## Crystals that contain oxygen: elastic constant C44, Young's modulus, Debye temperature and volume per atom

The following 12 crystals that contain oxygen are listed with their elastic constant C44, Young's modulus, Debye temperature and volume per atom, as calculated with SevenNet-l3i5 in the program SevenNet 0.13.0.

```
crystal,structure,C44 (GPa),Young's modulus (GPa),elastic Debye temperature (K),volume per atom (Å³)
Mg4ZnO5,I4/m,107.9,226.67,725.4,9.76
BaSrHfTiO6,F-43m,89.4,235.61,518.7,13.58
Mg2TiGeO6,R3,69.7,205.80,659.4,10.33
HfO2,fluorite,68.2,290.58,484.0,10.90
MgZnSi2O6,R3,58.5,235.94,725.6,9.19
Y2ScAlO6,R-3,51.5,176.39,545.8,11.68
ScZn2InO5,P6_3/mmc,44.5,129.91,431.4,13.01
Ca3PbO,Pm-3m,35.9,84.28,302.0,23.26
La2ScAlO6,R3,32.8,124.78,412.3,13.62
LaTiAgO4,I4mm,25.4,99.66,337.8,13.39
Mg2ZnHgO4,P4mm,19.5,90.71,329.2,11.82
NaLiBi2O6,R3,9.3,54.98,248.4,14.09
```

- Among these crystals, the elastic constant C44 is highest for Mg4ZnO5 and lowest for NaLiBi2O6, at 107.9 GPa and 9.3 GPa respectively.
- As a rule, the crystals with the higher Young's modulus are also those whose elastic constant C44 is higher.
- One counterexample is HfO2, whose Young's modulus of 290.58 GPa is higher than that of Mg4ZnO5 (226.67 GPa), although its elastic constant C44, 68.2 GPa, is lower than the 107.9 GPa of Mg4ZnO5.